Using VASP 6.6.1 with rev-vdW-DF2, we calculated the volume per atom and formation energy of 12 crystals that contain sulfur. Here are the numbers. The mean atomic mass in the table comes straight from the formula, not from the calculations.

| crystal | volume per atom (Å³) | mean atomic mass (u) | formation energy (eV/atom) |
|---|---|---|---|
| NbMoSe2S2 (P-6m2) | 19.8 | 68.5 | -0.954 |
| SnPb4Te4S (R3m) | 32.3 | 149.0 | -0.416 |
| TiSn2Se2S4 (P3m1) | 22.8 | 63.5 | -0.722 |
| GeBi2Te2S2 (R-3m) | 27.1 | 115.7 | -0.094 |
| VReS4 (P-6m2) | 16.9 | 60.9 | -0.744 |
| Ta2ReSe4S2 (P3m1) | 21.3 | 103.1 | -0.647 |
| ZrPbS3 (R3m) | 24.6 | 78.9 | -1.182 |
| Zn2SeS (Amm2) | 20.0 | 60.4 | -0.441 |
| NbW3S8 (Cm) | 18.0 | 75.1 | -1.031 |
| Hf2TiSe5S (P3m1) | 23.3 | 92.4 | -1.333 |
| HfWTe3S (P-3m1) | 25.5 | 129.5 | -0.571 |
| Cd8Te2Se3S3 (P4mm) | 23.7 | 93.0 | -0.451 |

There is a tendency for a higher mean atomic mass to come with a larger volume per atom, with some exceptions. The trend does not hold for Ta2ReSe4S2 and ZrPbS3. The mean atomic mass is 103.1 u for Ta2ReSe4S2 and 78.9 u for ZrPbS3, while the volume per atom is 21.3 Å³ for Ta2ReSe4S2, which is smaller than the 24.6 Å³ of ZrPbS3. We see this again when comparing NbW3S8 with TiSn2Se2S4. The mean atomic mass is 75.1 u for NbW3S8 and 63.5 u for TiSn2Se2S4, and the volume per atom is 18.0 Å³ and 22.8 Å³ respectively, so NbW3S8 combines the higher mean atomic mass with the smaller volume per atom of the two. The 4 crystals that contain tellurium have a mean volume per atom of 27.1 Å³, compared with 20.8 Å³ for the others.

One limit to keep in mind: calculations of this kind do not show whether a crystal can be made, and some of these exist only on paper.